Band gap, effective hole mass and effective electron mass of crystals of four elements

Below are 13 crystals of four elements. The columns give their band gap, effective hole mass and effective electron mass. These values come from PBE+D3 calculations in VASP 6.6.1. All structures had been relaxed with PBE before this step. The column for mean atomic mass needs no calculation. It follows directly from the formula.

| crystal | band gap (eV) | hole mass (mₑ) | electron mass (mₑ) | mean atomic mass (u) |
|---|---|---|---|---|
| AgHgAsS3 (Cc) | 1.183 | 1.132 | 0.543 | 80 |
| MgCdSe2O8 (C2/m) | 2.264 | 1.855 | 0.415 | 35 |
| Al4GaBN6 (Cm) | 3.730 | 0.753 | 0.319 | 23 |
| Mg2GeSnO6 (R3) | 2.372 | 2.078 | 0.314 | 34 |
| Mg2ZnCdO4 (Amm2) | 1.502 | 2.456 | 0.259 | 36 |
| AlGa3In4O12 (R3) | 1.730 | 2.965 | 0.190 | 44 |
| AlGaCu2S4 (I-4) | 1.120 | 0.533 | 0.179 | 44 |
| MgZn6CdO8 (Cm) | 0.778 | 0.491 | 0.149 | 41 |
| Cd2GeSnO6 (R3) | 0.663 | 2.038 | 0.145 | 51 |
| Cs2RbSn3I9 (P-3m1) | 0.457 | 0.049 | 0.098 | 123 |
| AlGa3In2N6 (Pm) | 0.548 | 0.282 | 0.095 | 46 |
| CsRb2Sn3I9 (P-3m1) | 0.440 | 0.046 | 0.093 | 120 |
| AlGa2In2P5 (R3m) | 0.755 | 0.199 | 0.088 | 55 |

Al4GaBN6 has the largest band gap in the table, at 3.730 eV. CsRb2Sn3I9 has the smallest, at 0.440 eV. Crystals with a higher mean atomic mass mostly have a smaller band gap. This is a tendency, not a strict rule. Compare AgHgAsS3 with AlGa3In2N6. The mean atomic mass is higher for AgHgAsS3, at 80 u against 46 u. The band gap of AgHgAsS3, 1.183 eV, is nevertheless larger than that of AlGa3In2N6, 0.548 eV. Band gaps calculated with PBE+D3 are usually smaller than measured ones.